# Table of band gaps for crystals that contain boron

Here the calculated band gaps are shown for 12 crystals that contain boron. The values come from G0W0@PBEsol calculations carried out in VASP 6.6.1. Before these calculations, the structures had been relaxed with a different method, PBEsol. The mean atomic mass follows from the formula of each crystal, so it is known before any calculation is run.

| crystal | structure | band gap (eV) | mean atomic mass (u) |
|---|---|---|---|
| NaBH4 | F-43m | 9.2 | 6.3 |
| BN | zinc blende | 6.1 | 12.4 |
| B6PN5 | R3 | 4.9 | 13.8 |
| BPO4 | I-4 | 10.5 | 17.6 |
| AlGaB2N4 | Cm | 5.4 | 21.8 |
| AlB3P4 | P-43m | 1.5 | 22.9 |
| BAsO4 | I-4 | 7.3 | 25.0 |
| GaBPN | P3m1 | 1.5 | 31.4 |
| CuBS2 | I-42d | 2.4 | 34.6 |
| TaNbB2O8 | I-4m2 | 4.6 | 35.3 |
| AlBAs2 | R3m | 1.0 | 46.9 |
| InBSbP | R3m | 1.0 | 69.6 |

Among the crystals, 3 contain oxygen. Their mean band gap is 7.5 eV, compared with 3.7 eV for the remaining ones. Across most of the table, the crystals with a larger band gap are the ones with a lower mean atomic mass. This does not hold for BAsO4 and B6PN5. Although BAsO4 has the larger band gap of the two (7.3 eV against 4.9 eV), its mean atomic mass is higher, at 25.0 u against 13.8 u.